Computed densities of states near the Fermi level of crystals of space group P4/mmm that contain ruthenium

The table lists 17 crystals of space group P4/mmm that contain ruthenium with their densities of states near the Fermi level, calculated with r2SCAN in GPAW. The mean atomic mass needs no calculation beyond the formula itself.

```
crystal     mean atomic mass (u)  DOS within 0.2 eV of the Fermi level (states/eV per atom)
NbAlRu6                       91                                                       1.24
NbCoRu2                       88                                                       1.05
TaRu                         141                                                       0.93
IrRu                         147                                                       0.89
Ti4Co4NiRu                    59                                                       0.88
TiTa2Ru3                     119                                                       0.88
TiNbRu2                       86                                                       0.71
TaRuCN                        77                                                       0.65
TiAl2Ru3                      68                                                       0.64
TiAlRu2                       69                                                       0.60
HfNbRu4Si4                    79                                                       0.56
Al4CoPtRu2                    71                                                       0.35
AlRuBi2O6                     64                                                       0.30
Ba2NbRuO6                     56                                                       0.20
Sr2TaRuO6                     55                                                       0.19
La2AlRuO6                     50                                                       0.18
Ru2SiGe                       76                                                       0.15
```

A higher density of states near the Fermi level tends to go with a higher mean atomic mass in this table. For Ti4Co4NiRu and HfNbRu4Si4, the density of states near the Fermi level is 0.88 states/eV per atom and 0.56 states/eV per atom, and the mean atomic mass is 59 u and 79 u. Here the crystal with the higher density of states near the Fermi level has the lower mean atomic mass, against the tendency. A second case of this kind involves AlRuBi2O6 and Ru2SiGe. Here AlRuBi2O6 has the higher density of states near the Fermi level (0.30 states/eV per atom versus 0.15 states/eV per atom), and still the mean atomic mass of AlRuBi2O6, 64 u, is lower than that of Ru2SiGe, 76 u. The density of states near the Fermi level ranges from 0.15 states/eV per atom for Ru2SiGe to 1.24 states/eV per atom for NbAlRu6.